Films that contain sulfur: surface energy and band gap

This update covers 12 films that contain sulfur, with the surface energy and band gap of each calculated with PBEsol in the unnamed plane-wave code.

| crystal | crystal structure | film | surface energy (J/m²) | band gap (eV) |
|---|---|---|---|---|
| Ta2CS(11-20) | R-3m | 8.1 Å | 2.3 | 0.00 |
| LuS(10-10) | NiAs type | 15.7 Å | 1.1 | 0.00 |
| PdSnS(010) | Pca2_1 | 6.1 Å | 1.0 | 0.00 |
| InS(010) | Pnnm | 16.0 Å | 0.8 | 0.00 |
| CoS(10-10) | NiAs type | 5.7 Å | 0.6 | 0.00 |
| Na2In3AgS6(010) | C2/m | 11.3 Å | 0.5 | 1.86 |
| Ag2S3(100) | Fdd2 | 6.0 Å | 0.4 | 0.82 |
| Zn2SeS(11-20) | P3m1 | 9.7 Å | 0.4 | 2.19 |
| CdS(10-10) | wurtzite | 3.6 Å | 0.3 | 1.98 |
| SrS3(010) | Aea2 | 12.1 Å | 0.3 | 1.17 |
| Cu2GeSe2S(100) | Cmc2_1 | 5.8 Å | 0.3 | 0.65 |
| CdHgTeS(11-20) | R3m | 4.4 Å | 0.2 | 1.56 |

Where the band gap is larger, the surface energy is usually lower. A case that breaks the pattern is Na2In3AgS6(010) next to Cu2GeSe2S(100). Its band gap is larger, 1.86 eV compared with 0.65 eV, and still its surface energy is higher, 0.5 J/m² compared with 0.3 J/m². None of the other crystals reaches the surface energy of Ta2CS(11-20), which is 2.3 J/m², and none goes below that of CdHgTeS(11-20), which is 0.2 J/m².